**Table of densities of states near the Fermi level for crystals that contain sulfur**

This table holds calculated values for 10 crystals that contain sulfur. It gives their densities of states near the Fermi level. WC in GPAW was used. The geometries used here were relaxed with another method, PBE. Note on the mean atomic mass: it is taken from the formula. It was not calculated.

| crystal | structure | DOS within 0.2 eV of the Fermi level (states/eV per atom) | mean atomic mass (u) |
|---|---|---|---|
| GaAuTeS | R3m | 0.13 | 106.6 |
| In2TeS2 | I4/mmm | 0.85 | 84.3 |
| ZnPbS2 | P4/mmm | 0.19 | 84.2 |
| Ga2TeS2 | I4/mmm | 0.69 | 66.2 |
| TaNbS5 | Pm | 0.58 | 62.0 |
| BaCa3S | Pm-3m | 1.04 | 57.9 |
| Ti2TeS2 | I4_1md | 0.82 | 57.5 |
| CdCu3S4 | P3m1 | 0.73 | 53.9 |
| Cu3CS | Amm2 | 0.53 | 46.9 |
| GaCuBS4 | I-4 | 0.49 | 38.9 |

The largest value of the density of states near the Fermi level is 1.04 states/eV per atom, for BaCa3S. The smallest is 0.13 states/eV per atom, for GaAuTeS. The mean atomic mass varies without a clear pattern as the density of states near the Fermi level changes.